# Crystals of space group P-42m: band gap and lattice parameter a

Calculations with PBE+D3 in CP2K 2026.2 provided the band gap and lattice parameter a of 6 crystals of space group P-42m, which are summarized in the table below. Note on the table: the mean atomic mass follows from the formula and is not an output of the calculations. It is common for PBE+D3 to give band gaps that are smaller than those measured.

| crystal | band gap (eV) | mean atomic mass (u) | a (Å) |
|---|---|---|---|
| Na2CuAgI4 | 1.6 | 91 | 6.5515 |
| SrLiAl2InP4 | 0.9 | 43 | 5.8441 |
| Al4SbAs2P | 0.7 | 51 | 5.7741 |
| SrLiAlIn2P4 | 0.6 | 53 | 6.2087 |
| In4SbAs2P | 0.0 | 95 | 6.2182 |
| Ga4SbAs2P | 0.0 | 73 | 5.7873 |

When the crystals are compared pairwise, the one with the larger lattice parameter a mostly has the higher mean atomic mass too. Not every pair follows the rule. For Na2CuAgI4 the lattice parameter a is 6.5515 Å and for In4SbAs2P it is 6.2182 Å, yet the mean atomic mass of Na2CuAgI4 (91 u) is lower than that of In4SbAs2P (95 u).

SrLiAlIn2P4 and In4SbAs2P have nearly the same lattice parameter a (6.2087 Å and 6.2182 Å), but their mean atomic mass differs clearly: 53 u against 95 u. Among these crystals, Na2CuAgI4 has the largest lattice parameter a (6.5515 Å), while Al4SbAs2P has the smallest (5.7741 Å). The mean lattice parameter a is 6.2014 Å for the crystals outside the group of 3 that contain arsenic, and 5.9265 Å within that group.